**Computed electron affinity, surface energy, minimum direct gap and ionisation energy across films with (010) faces**

Calculated values of electron affinity, surface energy, minimum direct gap and ionisation energy are given for 16 films with (010) faces. The calculations used PBE in Quantum ESPRESSO 7.5.

| crystal | crystal structure | film | electron affinity (eV) | surface energy (J/m²) | minimum direct gap (eV) | ionisation energy (eV) |
|---|---|---|---|---|---|---|
| ZnHg2Se2S(010) | Cm | 4.2 Å | 4.14 | 0.127 | 1.45 | 5.60 |
| CuTe2Br(010) | P2_1/c | 9.6 Å | 5.19 | 0.249 | 0.25 | 5.42 |
| YF3(010) | Pnma | 6.9 Å | 2.05 | 0.355 | 7.08 | 9.13 |
| Si2Ge2SnC(010) | Cm | 3.7 Å | 4.06 | 0.581 | 0.93 | 4.80 |
| Ca4AsPI2(010) | C2/m | 8.7 Å | 2.49 | 0.648 | 1.38 | 3.87 |
| ZnCdO2(010) | Cm | 8.6 Å | 4.96 | 0.720 | 0.75 | 5.71 |
| Al2GaAs2P(010) | Cm | 10.0 Å | 4.41 | 0.721 | 1.25 | 5.30 |
| AlInCu2O4(010) | C2/m | 7.7 Å | 4.37 | 0.782 | 0.25 | 4.62 |
| YSc2In2N5(010) | Imm2 | 4.7 Å | 2.53 | 0.854 | 1.32 | 3.85 |
| Al2GaP3(010) | Imm2 | 5.8 Å | 4.97 | 0.975 | 0.74 | 5.56 |
| GaAlN2(010) | Pmc2_1 | 5.5 Å | 3.54 | 1.500 | 2.39 | 5.71 |
| Ga2InN3(010) | Imm2 | 15.0 Å | 5.04 | 1.579 | 0.79 | 5.83 |
| Li2AlGaO4(010) | C2/m | 7.2 Å | 3.24 | 1.647 | 2.59 | 5.82 |
| Mg2ZnO3(010) | C2/m | 13.6 Å | 3.53 | 1.750 | 1.63 | 5.16 |
| Al2GaInN4(010) | Cm | 4.9 Å | 4.28 | 1.755 | 1.00 | 5.28 |
| AlBN2(010) | Cm | 6.7 Å | 3.04 | 1.934 | 1.93 | 4.97 |

Of all the entries, CuTe2Br(010) has the largest electron affinity, at 5.19 eV. The smallest electron affinity, 2.05 eV, is found for YF3(010). Where the electron affinity is larger, the minimum direct gap is mostly smaller.

For GaAlN2(010) and Ca4AsPI2(010) the order is different: GaAlN2(010) has the larger electron affinity (3.54 eV versus 2.49 eV), while its minimum direct gap (2.39 eV) is larger than that of Ca4AsPI2(010) (1.38 eV). Similarly, Ga2InN3(010) has a larger electron affinity than AlInCu2O4(010), at 5.04 eV compared with 4.37 eV, while its minimum direct gap is larger, at 0.79 eV compared with 0.25 eV.